**Data for films that contain manganese: calculated work function, surface energy and maximum atomic spin moment**

The table below lists the work function, surface energy and maximum atomic spin moment of 12 films that contain manganese. All values were calculated with PBEsol in VASP 6.6.1.

| crystal | crystal structure | film | work function (eV) | surface energy (J/m²) | max. spin moment of an atom (μB) |
|---|---|---|---|---|---|
| MnFeGe2(100) | P2_1 | 4.6 Å | 4.673 | 1.49 | 2.7 |
| MnCoB2(100) | Pmn2_1 | 4.5 Å | 5.098 | 3.44 | 2.6 |
| MnSe(001) | rock salt | 10.5 Å | 4.152 | 0.40 | 4.1 |
| MnGaFeAs(001) | P2_1 | 4.7 Å | 4.520 | 1.20 | 2.9 |
| MnZn2Au(110) | P4/mmm | 5.9 Å | 4.588 | 1.43 | 3.5 |
| Mn3Ge(111) | Cu3Au type | 4.1 Å | 4.802 | 1.94 | 0.9 |
| Mn2CoAu(110) | P4/mmm | 8.4 Å | 4.651 | 1.85 | 3.7 |
| Nb2MnCrP2(100) | Pmn2_1 | 7.0 Å | 4.291 | 2.78 | 3.0 |
| BaMnAu2(110) | P4/mmm | 9.7 Å | 2.626 | 0.46 | 4.1 |
| MnCoS2(10-10) | P-3m1 | 8.5 Å | 5.121 | 0.67 | 2.6 |
| ScMnNi2P2(010) | Pmc2_1 | 6.9 Å | 3.122 | 1.89 | 2.8 |
| Mn2CuSn(100) | Ama2 | 4.3 Å | 4.448 | 1.38 | 3.4 |

Of the crystals listed, 3 contain gold. Their mean maximum atomic spin moment is 3.8 μB, while that of the others is 2.8 μB. The maximum atomic spin moment and the work function tend to run in opposite directions here. Where the maximum atomic spin moment is larger, the work function is mostly smaller. One exception is Mn2CoAu(110). Its maximum atomic spin moment is larger than that of ScMnNi2P2(010) (3.7 μB against 2.8 μB), yet its work function is larger (4.651 eV against 3.122 eV).